Crystals of space group I4/mmm, calculated elastic constant C11, minimum optical phonon frequency and minimum direct gap

This table holds calculated values of the elastic constant C11, minimum optical phonon frequency and minimum direct gap for 8 crystals of space group I4/mmm. All calculations used r2SCAN and were run in the unnamed code.

| crystal | C11 (GPa) | min. optical phonon at Γ (cm⁻¹) | minimum direct gap (eV) |
|---|---|---|---|
| BaO2 | 138.01 | 168.6 | 2.693 |
| Na4MgTe2Cl2 | 55.15 | 45.8 | 2.017 |
| Sc3In2N5 | 404.05 | 99.7 | 0.983 |
| YSc2N3 | 388.77 | 85.6 | 0.667 |
| Si | 152.02 | 155.3 | 0.582 |
| Lu3InN4 | 351.64 | 119.3 | 1.137 |
| Y3InN4 | 308.15 | 116.4 | 1.337 |
| Na4LiBr5 | 40.66 | -75.7 | 5.013 |

As a rule, the minimum direct gap tends to be smaller where the elastic constant C11 is higher. An example that does not fit is Sc3In2N5, whose elastic constant C11 (404.05 GPa) is higher than that of Si (152.02 GPa), although its minimum direct gap (0.983 eV) is larger than that of Si (0.582 eV).

In the phonon table, negative frequencies are how the code reports imaginary frequencies. An imaginary frequency means the structure is not stable in this form.